Listed below are the elastic constant C13 and transverse speed of sound of 20 crystals that contain cobalt. All values were calculated with PET-OMat-S using UPET 0.3.1.

| crystal | C13 (GPa) | transverse speed of sound (km/s) |
|---|---|---|
| Ti3Co3Si2Ge (P-62m) | 134 | 3.727 |
| Co3Cu3Pt2 (P4mm) | 142 | 2.424 |
| Co3Cu (P4/mmm) | 139 | 2.988 |
| CoNi3 (R-3m) | 104 | 3.275 |
| Al2Co5Pt (R-3m) | 106 | 2.070 |
| MnCoNi3Pt3 (P-4m2) | 138 | 2.439 |
| Co2RhRu2 (R3m) | 88 | 3.505 |
| FeCoPt (I4mm) | 185 | 1.735 |
| Co2Ag (CdI2 type) | 75 | 2.455 |
| FeCoNi3Pt3 (P-4m2) | 136 | 2.467 |
| Al4CoPt3 (R3) | 122 | 2.614 |
| In2Co (P4/mmm) | 60 | 2.302 |
| LuCo5 (P6/mmm) | 86 | 2.382 |
| FeCo2Ni (P-6m2) | 62 | 2.991 |
| Ti5Co11 (P4mm) | 149 | 2.949 |
| Al5CoAg2 (P-3m1) | 70 | 2.251 |
| Fe6CoPt (P4/mmm) | 144 | 2.686 |
| ZrCo2Si2 (I4/mmm) | 112 | 3.900 |
| Al2Co (CdI2 type) | 52 | 3.344 |
| La2AlCoO6 (P4/mmm) | 106 | 4.053 |

The elastic constant C13 and the transverse speed of sound do not appear to be related in any clear way here. Averaged over the 7 crystals that contain platinum, the transverse speed of sound is 2.348 km/s. Over the other crystals it is 3.086 km/s. A transverse speed of sound of 4.053 km/s is calculated for La2AlCoO6, the highest value in the table. The lowest, 1.735 km/s, belongs to FeCoPt.